## Computed density of states near the Fermi level and work function across films that contain tantalum

Here we present density of states near the Fermi level and work function for 11 films that contain tantalum, all calculated with PBEsol in GPAW. The geometries used here come from earlier relaxations with r2SCAN.

| crystal | crystal structure | film | DOS within 0.2 eV of the Fermi level (states/eV per atom) | work function (eV) |
|---|---|---|---|---|
| Ta8Au(001) | I4/mmm | 6.8 Å | 1.1 | 4.129 |
| TaAg(001) | P4/nmm | 18.1 Å | 1.1 | 4.623 |
| TaNbAsP(010) | Imm2 | 5.1 Å | 0.9 | 4.524 |
| TiTa2C3(001) | Immm | 4.7 Å | 0.7 | 4.306 |
| Zr2TaGe2(101) | P4/mbm | 9.9 Å | 0.7 | 3.831 |
| TiTaSi4(110) | F222 | 6.2 Å | 0.6 | 4.236 |
| Zr2TaC3(10-10) | P-3m1 | 8.4 Å | 0.4 | 3.661 |
| TaC(110) | rock salt | 14.1 Å | 0.4 | 4.137 |
| Zr2Ta3C5(110) | – | 8 Å, Zr at the surface | 0.3 | 3.209 |
| HfTaNbC3(010) | Imm2 | 9.0 Å | 0.2 | 3.639 |
| HfTa2C3(010) | Immm | 9.0 Å | 0.2 | 3.572 |

Crystals with a higher density of states near the Fermi level tend to have a larger work function as well. An exception appears for Ta8Au(001) and TiTa2C3(001), where Ta8Au(001) has the higher density of states near the Fermi level (1.1 states/eV per atom against 0.7 states/eV per atom) but a smaller work function (4.129 eV against 4.306 eV). For the 3 crystals that contain zirconium, the work function averages 3.567 eV. The other crystals average 4.146 eV. At the two ends of the work function range sit TaAg(001), with 4.623 eV, and Zr2Ta3C5(110), with 3.209 eV.